Here are the minimum direct gap, ionisation energy and electron affinity I got for 8 films that contain silicon. All values were calculated in GPAW 26.7.0 with LDA. The structures were not relaxed in these runs, as that had already been done with PBE.

```json
[
  {"crystal": "SiSn(100)", "crystal structure": "Pmma", "film": "8.4 Å, H-capped", "minimum direct gap (eV)": 1.16, "ionisation energy (eV)": 4.56, "electron affinity (eV)": 3.536},
  {"crystal": "SiGe(110)", "crystal structure": "zinc blende", "film": "11.9 Å, H-capped", "minimum direct gap (eV)": 0.92, "ionisation energy (eV)": 4.60, "electron affinity (eV)": 3.681},
  {"crystal": "SiC(110)", "crystal structure": "zinc blende", "film": "15.5 Å, H-capped", "minimum direct gap (eV)": 1.70, "ionisation energy (eV)": 5.12, "electron affinity (eV)": 3.444},
  {"crystal": "ZnSiN2(11-20)", "crystal structure": "P3m1", "film": "6.1 Å", "minimum direct gap (eV)": 1.31, "ionisation energy (eV)": 5.73, "electron affinity (eV)": 4.425},
  {"crystal": "Si3N4(0001)", "crystal structure": "P6_3/m", "film": "7.3 Å", "minimum direct gap (eV)": 1.85, "ionisation energy (eV)": 6.04, "electron affinity (eV)": 4.190},
  {"crystal": "SiS2(110)", "crystal structure": "–", "film": "10 Å, S at the surface", "minimum direct gap (eV)": 2.41, "ionisation energy (eV)": 6.55, "electron affinity (eV)": 4.171},
  {"crystal": "HfSiO4(110)", "crystal structure": "I4_1/amd", "film": "7.0 Å", "minimum direct gap (eV)": 3.97, "ionisation energy (eV)": 8.14, "electron affinity (eV)": 4.168},
  {"crystal": "SiO2(001)", "crystal structure": "P4_12_12", "film": "8.9 Å", "minimum direct gap (eV)": 3.55, "ionisation energy (eV)": 8.39, "electron affinity (eV)": 4.870}
]
```

Crystals with a higher ionisation energy mostly had a larger minimum direct gap as well. This did not hold for SiGe(110) compared with SiSn(100). With a higher ionisation energy of 4.60 eV against 4.56 eV, SiGe(110) still had a smaller minimum direct gap, 0.92 eV against 1.16 eV. The minimum direct gap ranged from 0.92 eV for SiGe(110) up to 3.97 eV for HfSiO4(110).